## Computed volume per atom and formation energy for crystals that contain cadmium

The table below collects the volume per atom and formation energy for 10 crystals that contain cadmium, computed with PET-MAD-S 1.6 in UPET. Unlike the other columns, the mean atomic mass follows from the formula alone.

| crystal | structure | mean atomic mass (u) | volume per atom (Å³) | formation energy (eV/atom) |
|---|---|---|---|---|
| Na2CdSi | F-43m | 47 | 20.4 | -0.0247 |
| Be2Cd2HgSe5 | P3m1 | 84 | 24.1 | -0.6119 |
| CdSnAsP | I2_12_12_1 | 84 | 26.9 | -0.1869 |
| Cd5Hg3SeS7 | R3m | 92 | 26.1 | -0.5973 |
| Al2CdS4 | spinel | 42 | 19.5 | -1.1699 |
| CdHg3Pb2Te4Se2 | Cm | 150 | 33.9 | -0.3611 |
| CaLaCd4 | F-43m | 105 | 25.3 | -0.3810 |
| CdAg2SnSe2S2 | Aem2 | 84 | 26.6 | -0.3560 |
| CdGe2SnN4 | Cm | 54 | 13.6 | 0.0896 |
| Be3CdF8 | C2/m | 24 | 9.0 | -2.9843 |

Nothing in the table has a volume per atom above that of CdHg3Pb2Te4Se2, 33.9 Å³, or below that of Be3CdF8, 9.0 Å³. Most of the time, the crystal with the higher mean atomic mass is also the one with the larger volume per atom. Take CaLaCd4 and CdSnAsP, though. The mean atomic mass of CaLaCd4 is higher, 105 u to 84 u, but its volume per atom, at 25.3 Å³, is smaller than the 26.9 Å³ of CdSnAsP.